The following table gathers calculated volume per atom, density and formation energy for 11 crystals of three elements. The calculations were performed in CP2K 2026.2 at the PBE+D3(BJ) level.

| crystal | structure | volume per atom (Å³) | density (g/cm³) | formation energy (eV/atom) |
|---|---|---|---|---|
| Hg3Te2Se | P3m1 | 33.67 | 7.69 | −0.0999 |
| In4As3P | Cm | 27.95 | 5.31 | −0.1579 |
| Li2In3Ag3 | Cm | 18.26 | 7.75 | −0.1936 |
| Sn3Se4S2 | P-1 | 24.74 | 5.49 | −0.3933 |
| Sn3SeS5 | P3m1 | 23.02 | 4.77 | −0.4635 |
| HgBiO2 | R-3m | 20.07 | 9.13 | −0.6024 |
| Ga4Se3S | P3m1 | 23.93 | 4.75 | −0.6276 |
| AuBiCl4 | Cmmm | 28.71 | 5.28 | −0.6658 |
| SrSeS | Cc | 26.94 | 4.08 | −1.4648 |
| AlSbO4 | P3_221 | 14.85 | 3.97 | −1.7047 |
| Ca2TeSe | P4mm | 28.45 | 4.18 | −1.9082 |

- Taken as a whole, the table shows the formation energy increasing with the density, albeit not in every case.
- Compare HgBiO2 with In4As3P. With 9.13 g/cm³ against 5.31 g/cm³, HgBiO2 has a higher density, yet its formation energy of −0.6024 eV/atom is lower than the −0.1579 eV/atom of In4As3P.
- At 9.13 g/cm³, the density of HgBiO2 is the highest in the table, whereas that of AlSbO4, at 3.97 g/cm³, is the lowest.